Data on crystals of two elements: elastic constant C44, mean nearest-neighbour distance and elastic constant C12

Each of the 9 crystals of two elements below appears with its elastic constant C44, mean nearest-neighbour distance and elastic constant C12, computed with PBEsol in VASP.

<table>
<tr><th>crystal</th><th>structure</th><th>C44 (GPa)</th><th>mean nearest-neighbour distance (Å)</th><th>C12 (GPa)</th></tr>
<tr><td>MnSe</td><td>NiAs type</td><td>39</td><td>2.61</td><td>32.2</td></tr>
<tr><td>CdS</td><td>rock salt</td><td>34</td><td>2.70</td><td>54.3</td></tr>
<tr><td>PtSe2</td><td>Pa-3</td><td>38</td><td>2.53</td><td>105.0</td></tr>
<tr><td>BN</td><td>zinc blende</td><td>458</td><td>1.56</td><td>184.2</td></tr>
<tr><td>SrPd2</td><td>cubic Laves</td><td>46</td><td>2.91</td><td>76.9</td></tr>
<tr><td>TaCo3</td><td>Cu3Au type</td><td>189</td><td>2.54</td><td>203.1</td></tr>
<tr><td>MoC</td><td>rock salt</td><td>126</td><td>2.16</td><td>178.8</td></tr>
<tr><td>Zn6Mo</td><td>Fm-3m</td><td>73</td><td>2.68</td><td>92.5</td></tr>
<tr><td>TaAl5</td><td>P6_322</td><td>80</td><td>2.78</td><td>64.9</td></tr>
</table>

- Crystals with a larger mean nearest-neighbour distance mostly have a lower elastic constant C12.
- For SrPd2 and MnSe, the tendency is reversed. Although SrPd2 has the larger mean nearest-neighbour distance (2.91 Å against 2.61 Å), its elastic constant C12 of 76.9 GPa is higher than that of MnSe, 32.2 GPa.
- Of all entries, SrPd2 has the largest mean nearest-neighbour distance (2.91 Å) and BN the smallest (1.56 Å).
- PtSe2 and TaCo3 have nearly the same mean nearest-neighbour distance (2.53 Å and 2.54 Å) but clearly different values of elastic constant C12 (105.0 GPa and 203.1 GPa).